Results: density, mean nearest-neighbour distance and formation energy of crystals that contain nitrogen

This page collects the density, mean nearest-neighbour distance and formation energy of 14 crystals that contain nitrogen, as calculated with PBE in VASP. The column for mean atomic mass is derived from the formula alone and is not a calculated result. Volumes calculated with PBE tend to be a little larger than measured ones, which makes the densities slightly too low.

```
crystal           density (g/cm³)  mean nearest-neighbour distance (Å)  formation energy (eV/atom)  mean atomic mass (u)
Sr2TaInN4 (C2/m)            7.559                                 2.29                       −0.63                  65.9
TiTa5C2N4 (Cm)             12.228                                 2.09                       −0.90                  86.1
Mg2Ni3N (R-3m)              5.563                                 2.34                        0.13                  39.8
Al6P5N (P31m)               2.453                                 2.19                       −0.68                  27.6
TaCrN2 (Pmm2)              11.248                                 2.13                       −0.74                  65.2
Ta5CrN6 (P-31m)            13.677                                 2.20                       −0.84                  86.7
TaNbN (Cm)                 11.793                                 2.16                       −0.95                  96.0
HfTa3W2N6 (Pmm2)           15.086                                 2.20                       −0.69                  97.8
ZrSi2GeN4O2 (P1)            3.568                                 1.73                       −1.41                  30.8
ScAl2GaN4 (R-3m)            4.880                                 2.10                       −1.03                  28.1
HfGeN2 (P4/nmm)             8.565                                 2.17                       −0.64                  69.8
TiSi2N4 (I-42d)             3.546                                 1.79                       −1.04                  22.9
MgSiN2 (Ima2)               2.787                                 1.81                       −0.84                  20.1
ZrMo2N3 (C2/m)              8.361                                 2.16                       −0.68                  54.2
```

There is a general tendency here: where the formation energy is higher, the mean nearest-neighbour distance is usually larger as well. Comparing ZrMo2N3 and Ta5CrN6 shows an exception. The formation energy is higher for ZrMo2N3 (−0.68 eV/atom) than for Ta5CrN6 (−0.84 eV/atom). The mean nearest-neighbour distance, however, is smaller for ZrMo2N3 (2.16 Å) than for Ta5CrN6 (2.20 Å). Mg2Ni3N has the largest mean nearest-neighbour distance in the table, at 2.34 Å, while ZrSi2GeN4O2 has the smallest mean nearest-neighbour distance, at 1.73 Å.